### Computed values of band gaps across crystals that contain indium

Calculations with LDA in GPAW with local orbitals were carried out for 15 crystals that contain indium. The table gives the resulting band gaps. The crystal structures used in these calculations had previously been relaxed with PBE+D3(BJ). The column for mean atomic mass is computed from the formula of each crystal and is independent of the method used.

| crystal | band gap (eV) | mean atomic mass (u) |
|---|---|---|
| InB3AsN3 (Pmm2) | 0.000 | 33.02 |
| InAuH4 (Cmmm) | 0.000 | 52.64 |
| NbInS4 (P-6m2) | 0.000 | 55.99 |
| GaInS2 (P-6m2) | 0.774 | 62.17 |
| NbInP2Br2 (Pm) | 0.000 | 71.58 |
| LiInBr4 (Cmmm) | 1.145 | 73.56 |
| In2SeS (P-6m2) | 0.287 | 85.17 |
| GaInSe2 (P-6m2) | 0.231 | 85.62 |
| GaInSe2 (P6_3mc) | 0.202 | 85.62 |
| GaInSe2 (Cm) | 0.190 | 85.62 |
| In4Se3S (P3m1) | 0.243 | 91.03 |
| InSe (P6_3/mmc) | 0.165 | 96.90 |
| VInTe4 (P2/m) | 0.000 | 112.69 |
| In2SbI (P6_3mc) | 0.473 | 119.58 |
| InBiSb2Te6 (Cm) | 0.000 | 133.29 |

The mean atomic mass and the band gap do not appear to be related in any systematic way here.